### Substitution energy, gap between filled and empty levels, change in volume per atom and maximum atomic spin moment across point defects in crystals that contain vanadium

Unnamed-code calculations at the r2SCAN level gave the substitution energy, gap between filled and empty levels, change in volume per atom and maximum atomic spin moment of the 6 point defects in crystals that contain vanadium listed here.

| crystal | crystal structure | defect | substitution energy (eV) | gap between filled and empty levels (eV) | change in volume (%) | max. spin moment of an atom (μB) |
|---|---|---|---|---|---|---|
| MgVO2 | C2/m | Y-doped, cell of 32 atoms | 1.509 | 0.0 | 3.2 | 2.308 |
| CaV2O5 | Pmmn | S-doped, cell of 32 atoms | 3.196 | 0.7 | 3.4 | 0.943 |
| MgVO3 | Cmcm | S-doped, cell of 40 atoms | 3.454 | 1.3 | 2.0 | 0.950 |
| Sr3V2O8 | R-3m | Rb-doped, cell of 52 atoms | 5.767 | 0.0 | 1.2 | 0.070 |
| LaVO4 | P2_1/c | P-doped, cell of 24 atoms | 6.393 | 0.7 | 5.5 | 0.398 |
| LuVO4 | I4_1/amd | P-doped, cell of 36 atoms | 7.122 | 0.7 | 3.2 | 0.362 |

The substitution energy is highest for P-doped LuVO4 (7.122 eV) and lowest for Y-doped MgVO2 (1.509 eV). The maximum atomic spin moment tends to be smaller where the substitution energy is higher. S-doped MgVO3 runs against this: its substitution energy is higher than that of S-doped CaV2O5 (3.454 eV against 3.196 eV), but its maximum atomic spin moment is larger (0.950 μB against 0.943 μB). Each defect is neutral, and its energy assumes that atoms are exchanged with the pure elements.